Density and volume per atom of crystals of space group Imm2

This table holds calculated density and volume per atom for 10 crystals of space group Imm2. The method is PBEsol, the program VASP.

| crystal | density (g/cm³) | volume per atom (Å³) |
|---|---|---|
| HfNbMoN3 | 10.6 | 10.706 |
| HfTaNbC3 | 11.9 | 11.340 |
| Co3Pd | 10.2 | 11.558 |
| V3Ir4W | 16.6 | 13.821 |
| Al2InAsN2 | 4.9 | 15.242 |
| Ag3Sn | 10.0 | 18.319 |
| Ga2S3 | 3.7 | 21.192 |
| Si3Sn | 3.6 | 23.157 |
| Zn5TeSe4 | 5.5 | 23.451 |
| Y3Hf | 6.6 | 27.998 |

A higher density tends to go with a smaller volume per atom. Against this tendency, Y3Hf has a higher density than Ga2S3 (6.6 g/cm³ against 3.7 g/cm³) and yet a larger volume per atom (27.998 Å³ against 21.192 Å³). Y3Hf takes up more room per atom than Ga2S3 and is still denser. Its atoms weigh 111.3 u on average, those of Ga2S3 only 47.1 u, and this difference in mass decides the density. Likewise, V3Ir4W combines a higher density than HfNbMoN3 (16.6 g/cm³ against 10.6 g/cm³) with a larger volume per atom (13.821 Å³ against 10.706 Å³). Density equals mean atomic mass divided by volume per atom. For V3Ir4W the volume per atom is larger than for HfNbMoN3, but the mean atomic mass is larger still (138.2 u against 68.2 u), so V3Ir4W is denser. The volume per atom is largest for Y3Hf and smallest for HfNbMoN3, at 27.998 Å³ and 10.706 Å³.